# Gap between filled and empty levels and maximum atomic spin moment of point defects in crystals that contain sulfur

I calculated the gap between filled and empty levels and maximum atomic spin moment of 8 point defects in crystals that contain sulfur with LDA, using SIESTA 5.4.2, and collected the results in the following table. All crystals had first been relaxed with r2SCAN, and these structures were then used for the calculations.

| crystal | crystal structure | defect | gap between filled and empty levels (eV) | max. spin moment of an atom (μB) |
|---|---|---|---|---|
| ZnS | P6_3mc | Sn-doped, cell of 32 atoms | 0.000 | 0.03 |
| Cu2ZnSnS4 | I-42m | Cr-doped, cell of 40 atoms | 0.000 | 3.46 |
| SrS | rock salt | N-doped, cell of 54 atoms | 0.000 | 0.75 |
| SnS2 | – | Sb-doped, sheet, cell of 36 atoms | 0.000 | 0.37 |
| MgS | P6_3mc | Cu-doped, cell of 32 atoms | 0.000 | 0.37 |
| CdS | wurtzite | Ni-doped, cell of 36 atoms | 0.000 | 1.23 |
| Sn2SeS3 | Imm2 | N-doped, cell of 24 atoms | 0.077 | 0.75 |
| Na2SO4 | Fddd | F-doped, cell of 28 atoms | 0.778 | 0.39 |

Of all the crystals in the table, Cr-doped Cu2ZnSnS4 had the largest maximum atomic spin moment (3.46 μB), and Sn-doped ZnS had the smallest maximum atomic spin moment (0.03 μB). No clear relation between maximum atomic spin moment and gap between filled and empty levels could be seen in this table.